# Crystals that contain scandium: volume per atom, minimum optical phonon frequency, maximum zone-centre phonon frequency without LO shift and formation energy

Calculations with SevenNet-0, run in SevenNet, supplied the volume per atom, minimum optical phonon frequency, maximum zone-centre phonon frequency without LO shift and formation energy of the 14 crystals that contain scandium collected in the table below.

```
crystal,structure,volume per atom (Å³),min. optical phonon at Γ (cm⁻¹),"max. phonon at Γ, no LO shift (cm⁻¹)",formation energy (eV/atom)
Sc2TeSe2,I-4m2,29.2,41.31,269,-1.36
Mg2ScNbO6,Pmm2,14.2,-207.44,857,-2.63
LuScAl2O6,Pmma,10.0,-169.74,764,-3.29
ScFe2CuS4,P4/mmm,16.0,-125.54,377,-0.49
ScAlSi2O7,C2,10.7,125.14,1066,-3.03
Mg2ScPO2,I4/mmm,14.0,-40.28,454,-2.10
Sc2TaNbO8,P2,12.0,107.84,782,-3.15
ScGaO3,R-3,11.0,158.34,635,-2.69
Sc2SiGe,Amm2,18.7,70.01,300,-0.85
ScTaSn2O6,Pmm2,14.2,-126.64,755,-2.35
ScV4N5,P4/mmm,15.4,-36.42,633,-0.60
ScGaO3,cubic perovskite,13.6,-215.35,557,-1.51
ScInN2,Pmmn,12.2,107.43,492,-0.84
Sc2AlN3,P-3m1,10.5,151.69,747,-1.67
```

Of all the crystals listed, Sc2TeSe2 has the largest volume per atom, namely 29.2 Å³, and LuScAl2O6 the smallest, namely 10.0 Å³. Broadly speaking, a larger volume per atom goes hand in hand with a higher formation energy in this table. The comparison between Mg2ScNbO6 and ScInN2 breaks the pattern. The volume per atom is 14.2 Å³ for Mg2ScNbO6 and 12.2 Å³ for ScInN2, but the formation energy of Mg2ScNbO6, −2.63 eV/atom, is lower than the −0.84 eV/atom found for ScInN2. Taken as a group, the 3 crystals that contain aluminium reach an average volume per atom of 10.4 Å³, whereas the rest average 15.5 Å³. In the table of phonon frequencies, a negative entry is the usual way of writing an imaginary frequency, and its presence tells us that the structure is not stable in this form.